We calculated the lattice parameter b and density of 9 crystals of space group Cmmm that contain bromine. The method was SevenNet-0, and the program was SevenNet. The results are in the table.

| crystal | b (Å) | density (g/cm³) |
|---|---|---|
| TaBrN | 9.72 | 8.896 |
| MgZnBr4 | 9.73 | 3.933 |
| RbKAl2Br8 | 9.90 | 3.354 |
| KScBr4 | 10.60 | 2.990 |
| Ca2Br2O | 12.47 | 3.605 |
| Cs4HBr2F | 13.09 | 3.680 |
| Sr2Br2O | 13.72 | 4.235 |
| Ba2Br2O | 14.77 | 4.707 |
| Pb2Br2O | 15.27 | 6.955 |

Of all the crystals, Pb2Br2O reached the largest lattice parameter b: 15.27 Å. TaBrN had the smallest lattice parameter b: 9.72 Å. No clear pattern connected density with lattice parameter b among these crystals. The 4 crystals that contain oxygen had a mean lattice parameter b of 14.06 Å. The others averaged 10.61 Å.